Computed densities of states near the Fermi level of crystals that contain nickel

We calculate the densities of states near the Fermi level of 9 crystals that contain nickel with WC in FLEUR and collect the values in the table below. All structures were relaxed with PBEsol before these calculations. The mean atomic mass is not a result of the calculations but follows from the formula.

```
crystal             DOS within 0.2 eV of the Fermi level (states/eV per atom)  mean atomic mass (u)
NiPdPt2Si4 (Pm)                                                         0.259                    83
Ni4SiGe3 (Pm)                                                           0.298                    60
ZnGa4Ni (C2/m)                                                          0.320                    67
AlNi (NiAs type)                                                        0.323                    43
Al2NiCu (P2/m)                                                          0.360                    44
LaNiO3 (R-3c)                                                           0.365                    49
NiAgSn8 (C222)                                                          0.403                   112
NiCu3 (Cu3Au type)                                                      0.531                    62
YNi2Si2 (I4/mmm)                                                        0.610                    52
```

Sorting by the mean atomic mass leaves the density of states near the Fermi level without any clear pattern. Of all entries, YNi2Si2 reaches the highest density of states near the Fermi level (0.610 states/eV per atom), while NiPdPt2Si4 stays at the lowest (0.259 states/eV per atom).